**Crystals of space group Cmmm: volume per atom, Poisson's ratio and Debye temperature**

Below are 10 crystals of space group Cmmm with their volume per atom, Poisson's ratio and Debye temperature. All values were calculated with PET-OMAD-S using UPET 0.3.1.

| crystal | volume per atom (Å³) | Poisson's ratio | elastic Debye temperature (K) |
|---|---|---|---|
| Hf2AlGa | 18.109 | 0.270 | 314.22 |
| SrCaPd4P4 | 16.723 | 0.303 | 363.94 |
| YVAl6 | 16.653 | 0.227 | 527.62 |
| TaMo | 16.359 | 0.372 | 275.99 |
| NbMo | 16.313 | 0.367 | 327.32 |
| Pt6Si2Ge | 15.650 | 0.375 | 258.34 |
| VMo | 14.111 | 0.370 | 370.72 |
| Sc3GaN4 | 10.744 | 0.229 | 767.08 |
| ZrNb7N8 | 10.641 | 0.294 | 623.17 |
| ZrSiO4 | 10.270 | 0.281 | 767.85 |

- Values of Debye temperature range from 258.34 K for Pt6Si2Ge to 767.85 K for ZrSiO4.
- Where the Poisson's ratio is higher, the Debye temperature is mostly lower.
- For VMo and Hf2AlGa the order is different: VMo has the higher Poisson's ratio (0.370 versus 0.270), while its Debye temperature (370.72 K) is higher than that of Hf2AlGa (314.22 K).
- Down one group of the periodic table, the Debye temperature decreases step by step: VMo 370.72 K, NbMo 327.32 K, TaMo 275.99 K.